### Point defects in crystals that contain magnesium compared by maximum gap near the Fermi level and maximum atomic spin moment

For 12 point defects in crystals that contain magnesium, the maximum gap near the Fermi level and maximum atomic spin moment below were calculated with PBE+D3 in SIESTA. The structures were relaxed beforehand with PBE.

```json
[
  {"crystal": "MgZnO2", "crystal structure": "P3m1", "defect": "16.7% N, +0.8% biaxial strain in the (0001) plane", "max. gap near the Fermi level (eV)": 1.3, "max. spin moment of an atom (μB)": 0.66},
  {"crystal": "MgGe2O5", "crystal structure": "Pc", "defect": "P-doped, cell of 32 atoms", "max. gap near the Fermi level (eV)": 0.6, "max. spin moment of an atom (μB)": 0.64},
  {"crystal": "Mg2AlGa3O8", "crystal structure": "Cm", "defect": "Ga vacancy (4-fold site), cell of 27 atoms", "max. gap near the Fermi level (eV)": 2.5, "max. spin moment of an atom (μB)": 0.55},
  {"crystal": "MgTe", "crystal structure": "wurtzite", "defect": "Bi-doped, −0.5% biaxial strain in the (0001) plane, cell of 36 atoms", "max. gap near the Fermi level (eV)": 1.8, "max. spin moment of an atom (μB)": 0.51},
  {"crystal": "MgGaInO4", "crystal structure": "R3m", "defect": "Mg vacancy, cell of 27 atoms", "max. gap near the Fermi level (eV)": 1.5, "max. spin moment of an atom (μB)": 0.48},
  {"crystal": "Mg2Zn2CdO5", "crystal structure": "R3m", "defect": "Mg vacancy (site 1 of 2), cell of 29 atoms", "max. gap near the Fermi level (eV)": 0.7, "max. spin moment of an atom (μB)": 0.46},
  {"crystal": "MgZnCdO3", "crystal structure": "Cm", "defect": "Cd vacancy (site 1 of 2), cell of 35 atoms", "max. gap near the Fermi level (eV)": 1.0, "max. spin moment of an atom (μB)": 0.41},
  {"crystal": "Mg2Zn3O5", "crystal structure": "R3m", "defect": "Zn vacancy (site 1 of 3), cell of 29 atoms", "max. gap near the Fermi level (eV)": 1.4, "max. spin moment of an atom (μB)": 0.41},
  {"crystal": "Mg2Zn5O7", "crystal structure": "R3m", "defect": "Zn vacancy (site 3 of 5), cell of 41 atoms", "max. gap near the Fermi level (eV)": 1.2, "max. spin moment of an atom (μB)": 0.41},
  {"crystal": "MgSe", "crystal structure": "rock salt", "defect": "P-doped, cell of 54 atoms", "max. gap near the Fermi level (eV)": 1.6, "max. spin moment of an atom (μB)": 0.35},
  {"crystal": "Sr2MgB2O6", "crystal structure": "C2/m", "defect": "16.7% Ge", "max. gap near the Fermi level (eV)": 2.0, "max. spin moment of an atom (μB)": 0.35},
  {"crystal": "MgSiN2", "crystal structure": "Pna2_1", "defect": "N vacancy (site 1 of 2), cell of 31 atoms", "max. gap near the Fermi level (eV)": 1.7, "max. spin moment of an atom (μB)": 0.26}
]
```

The maximum gap near the Fermi level ranges from 0.6 eV for P-doped MgGe2O5 to 2.5 eV for the Ga vacancy in Mg2AlGa3O8. Across these entries, maximum atomic spin moment and maximum gap near the Fermi level vary without a clear connection. Averaged over the 5 crystals that contain zinc, the maximum gap near the Fermi level is 1.1 eV. The remaining crystals average 1.7 eV.